A table of Drude plasma energy, Poisson's ratio, basal-plane product of resistivity and mean free path and shear modulus for elemental crystals

Calculations with PBEsol, carried out in VASP, give the Drude plasma energy, Poisson's ratio, basal-plane product of resistivity and mean free path and shear modulus of the 9 elemental crystals listed below.

```
crystal  structure  Drude plasma energy (eV)  Poisson's ratio  basal-plane product of resistivity and mean free path (×10⁻¹⁶ Ω m²)  shear modulus (GPa)
Os             hcp                     8.559             0.24                                                                 6.40                  280
Fe             hcp                     7.027             0.24                                                                 4.64                  202
Ir             hcp                     9.344             0.32                                                                 4.88                  160
Pt        P6_3/mmc                     6.900             0.39                                                                 3.71                   65
Ti             hcp                     3.946             0.33                                                                12.39                   45
Y              hcp                     4.186             0.24                                                                13.86                   27
Au        P6_3/mmc                     8.679             0.43                                                                 8.30                   27
Ba          I4/mmm                     3.037             0.22                                                                22.64                    6
In          I4/mmm                    10.743             0.45                                                                 6.68                    4
```

In most cases, a crystal with a higher shear modulus has a smaller basal-plane product of resistivity and mean free path. Compared with Pt, Os has the higher shear modulus (280 GPa against 65 GPa). Even so, its basal-plane product of resistivity and mean free path is larger: 6.40 ×10⁻¹⁶ Ω m² against 3.71 ×10⁻¹⁶ Ω m². Of all the entries, Os reaches the highest shear modulus and In the lowest shear modulus, at 280 GPa and 4 GPa respectively.